# Change in volume per atom and distance to the site's neighbours for a set of point defects in crystals that contain sulfur

The values in the table come from PBEsol calculations in VASP and give the change in volume per atom and distance to the site's neighbours of 12 point defects in crystals that contain sulfur.

| crystal | crystal structure | defect | change in volume (%) | mean distance to neighbours (Å) |
|---|---|---|---|---|
| ZnS | wurtzite | Bi-doped, cell of 36 atoms | 3.522 | 2.7166 |
| Ni3Pb2S2 | R-3m | 12.5% P | −0.917 | 2.1801 |
| Cu3AsS4 | P-43m | Cl-doped, cell of 32 atoms | 0.923 | 2.5039 |
| MgCdSeS | P3m1 | Cu-doped, cell of 36 atoms | −1.243 | 2.3757 |
| NaCrS2 | R-3m | 25% P | −0.489 | 2.4301 |
| MgCdS2 | R3m | As-doped, cell of 28 atoms | 1.207 | 2.6042 |
| ZnAg2GeS4 | I-4 | In-doped, cell of 32 atoms | 1.516 | 2.4478 |
| ZnCdSeS | P3m1 | P-doped, cell of 36 atoms | 0.003 | 2.4228 |
| Cd2HgS3 | P3m1 | Zn-doped, cell of 36 atoms | −1.567 | 2.3504 |
| Mg2ZnCdS4 | R3m | Cl-doped, cell of 32 atoms | 1.319 | 2.7203 |
| NiS | R3m | 16.7% Cl | 4.023 | 2.5582 |
| MgCr2S4 | spinel | 12.5% Pd | 0.258 | 2.4318 |

NiS with 16.7% Cl has the largest change in volume per atom in the table, 4.023 %, and Zn-doped Cd2HgS3 has the smallest, −1.567 %. In most cases, a crystal with a larger change in volume per atom also has a larger distance to the site's neighbours. Compared with Cl-doped Mg2ZnCdS4, NiS with 16.7% Cl has a larger change in volume per atom, 4.023 % against 1.319 %, but a distance to the site's neighbours that is smaller, 2.5582 Å against 2.7203 Å.